Below are 15 crystals of space group Cm. Their density and minimum optical phonon frequency come from calculations with SevenNet-l3i5+D3(BJ) in SevenNet.

```
crystal      density (g/cm³)  min. optical phonon at Γ (cm⁻¹)
MgSn5O6                  5.6                             47.2
Sc2AlGaSe6               4.8                             43.1
GaIn3Se3S                5.1                             31.5
Mg2ZnHgSe4               5.0                             27.3
WMo2Se3S3                7.2                             80.8
MgSiO3                   3.4                            -48.3
MgCd2HgSe4               5.6                             23.5
Al2GaIn3Sb6              5.2                             28.8
Mo4Te3SeS4               6.7                             13.1
GaIn5Se6                 5.4                             30.3
Bi2Sb4Te8Se              7.0                             31.9
AlInS3                   3.8                             48.5
Ta3Nb3Br16               6.2                             17.2
MgZn4CdO6                5.4                             55.3
Al3InO6                  4.5                            119.2
```

Of all the crystals, WMo2Se3S3 has the highest density (7.2 g/cm³). MgSiO3 has the lowest density (3.4 g/cm³). We see no clear link between the minimum optical phonon frequency and the density here.

4 crystals in the table contain aluminium. Their mean density is 4.6 g/cm³. The other crystals have a mean density of 5.7 g/cm³. For minimum optical phonon frequency, GaIn3Se3S and Bi2Sb4Te8Se are almost equal (31.5 cm⁻¹ and 31.9 cm⁻¹). For density, they are clearly apart (5.1 g/cm³ and 7.0 g/cm³). We write imaginary phonon frequencies as negative numbers in the table. Such a frequency means that the structure is not stable in this form.